## Bromine-doped crystals that contain sulfur: distance to the site's neighbours and substitution energy

MACE calculations at the MACE-MPA-0 level gave the distance to the site's neighbours and substitution energy of 11 bromine-doped crystals that contain sulfur shown in the table.

| crystal | crystal structure | defect | mean distance to neighbours (Å) | substitution energy (eV) |
|---|---|---|---|---|
| MoS2 | – | Br-doped, sheet, cell of 36 atoms | 2.65 | 0.7 |
| Cu2GeS3 | Imm2 | Br-doped, cell of 30 atoms | 2.76 | 0.6 |
| Mg3TeSeS | Imm2 | Br-doped, cell of 30 atoms | 2.91 | 0.6 |
| ZnS | R3m | Br-doped, −1% biaxial strain in the (111) plane, cell of 32 atoms | 2.62 | 0.5 |
| Zn2Cd2SeS3 | P3m1 | Br-doped, cell of 32 atoms | 2.81 | 0.3 |
| CdS | wurtzite | Br-doped, +0.75% biaxial strain in the (0001) plane, cell of 36 atoms | 2.90 | 0.0 |
| HfS2 | – | Br-doped, sheet, cell of 36 atoms | 2.83 | −0.3 |
| SnS2 | – | Br-doped, sheet, cell of 36 atoms | 2.93 | −0.5 |
| Hg2SeS | P3m1 | Br-doped, cell of 36 atoms | 2.98 | −0.5 |
| BaSeS | Cc | Br-doped, cell of 24 atoms | 3.17 | −0.9 |
| NaS | P6_3/mmc | Br-doped, cell of 32 atoms | 2.90 | −1.0 |

Of all crystals in the table, Br-doped BaSeS has the largest distance to the site's neighbours, at 3.17 Å. Br-doped ZnS has the smallest, at 2.62 Å. There is a tendency for the substitution energy to be lower in crystals whose distance to the site's neighbours is larger. This does not hold for Br-doped Mg3TeSeS and Br-doped HfS2: Br-doped Mg3TeSeS has the larger distance to the site's neighbours of the two, 2.91 Å compared with 2.83 Å, while its substitution energy of 0.6 eV is higher than the −0.3 eV of Br-doped HfS2. Br-doped SnS2 and Br-doped NaS form another exception. Although Br-doped SnS2 has a larger distance to the site's neighbours than Br-doped NaS (2.93 Å and 2.90 Å), the substitution energy of Br-doped SnS2 (−0.5 eV) is higher than that of Br-doped NaS (−1.0 eV).

All defects are taken as neutral. Their energies refer to atoms exchanged with the pure elements.